# Electron affinity and surface energy across films with (10-10) faces

For 13 films with (10-10) faces, PBEsol calculations in GPAW yield the electron affinity and surface energy shown in the table.

```
crystal,crystal structure,film,electron affinity (eV),surface energy (J/m²)
SiO2(10-10),P3_221,11.4 Å,4.80,2.500
ZrSiC2(10-10),P6_3mc,5.7 Å,2.95,1.442
InN(10-10),wurtzite,6.1 Å,4.63,1.277
CaAs(10-10),P-62m,4.5 Å,2.76,0.914
ZnS(10-10),P6_3mc,10.9 Å,4.16,0.882
Ca2HN(10-10),P-3m1,15.0 Å,1.36,0.864
Mg6Te5Se(10-10),P-3m1,3.6 Å,4.09,0.524
BaCa2F6(10-10),P-3m1,14.0 Å,1.10,0.519
MgZnSe2(10-10),P6_3mc,7.1 Å,4.33,0.496
Al2S3(10-10),R-3c,5.2 Å,3.78,0.458
LiSbTe2(10-10),P-3m1,14.8 Å,4.17,0.339
CdSe(10-10),wurtzite,14.9 Å,4.69,0.309
LiBr(10-10),wurtzite,14.3 Å,2.26,0.186
```

The electron affinity gives no useful indication of the surface energy here. SiO2(10-10) has the highest surface energy in the table, at 2.500 J/m², and LiBr(10-10) the lowest, at 0.186 J/m². With an electron affinity of 4.63 eV for InN(10-10) and 4.69 eV for CdSe(10-10), the two match closely, yet their surface energies differ clearly: 1.277 J/m² against 0.309 J/m².